Crystals that contain carbon: calculated elastic constant C11 and elastic constant C13

We calculated the elastic constant C11 and elastic constant C13 of 14 crystals that contain carbon with MACE-MPA-0 in MACE 0.3.16. The results are collected in the table.

<table>
<tr><th>crystal</th><th>structure</th><th>C11 (GPa)</th><th>C13 (GPa)</th></tr>
<tr><td>CrMoC2</td><td>P-3m1</td><td>626.9</td><td>267.15</td></tr>
<tr><td>TiTa8AlC6</td><td>P-6m2</td><td>464.9</td><td>171.65</td></tr>
<tr><td>TaV2CN2</td><td>P3m1</td><td>458.9</td><td>156.94</td></tr>
<tr><td>Ta3Cr3C4</td><td>P3m1</td><td>428.3</td><td>164.38</td></tr>
<tr><td>RuMoCN</td><td>P-6m2</td><td>411.1</td><td>201.56</td></tr>
<tr><td>TaC</td><td>P6_3/mmc</td><td>348.2</td><td>158.34</td></tr>
<tr><td>NbCrCN</td><td>P4/mmm</td><td>336.2</td><td>105.98</td></tr>
<tr><td>TiV2Si2C5</td><td>R3m</td><td>327.8</td><td>149.41</td></tr>
<tr><td>HfAlWC</td><td>R3m</td><td>298.8</td><td>126.24</td></tr>
<tr><td>Fe4Si3C</td><td>R3</td><td>277.2</td><td>96.88</td></tr>
<tr><td>Cr2FeSnC</td><td>P4/mmm</td><td>265.7</td><td>91.33</td></tr>
<tr><td>Hf4Al2CO</td><td>P-3m1</td><td>223.7</td><td>104.99</td></tr>
<tr><td>Ta4GeSnC4</td><td>P3m1</td><td>171.9</td><td>87.75</td></tr>
<tr><td>CaC2</td><td>I4/mmm</td><td>106.8</td><td>19.72</td></tr>
</table>

The elastic constant C11 and the elastic constant C13 tend to rise together: a higher elastic constant C11 usually comes with a higher elastic constant C13. The tendency fails for TaV2CN2 and RuMoCN. Although TaV2CN2 has the higher elastic constant C11, 458.9 GPa against 411.1 GPa, its elastic constant C13 of 156.94 GPa is lower than the 201.56 GPa of RuMoCN. Of the crystals listed, CrMoC2 has the highest elastic constant C13 (267.15 GPa) and CaC2 the lowest (19.72 GPa).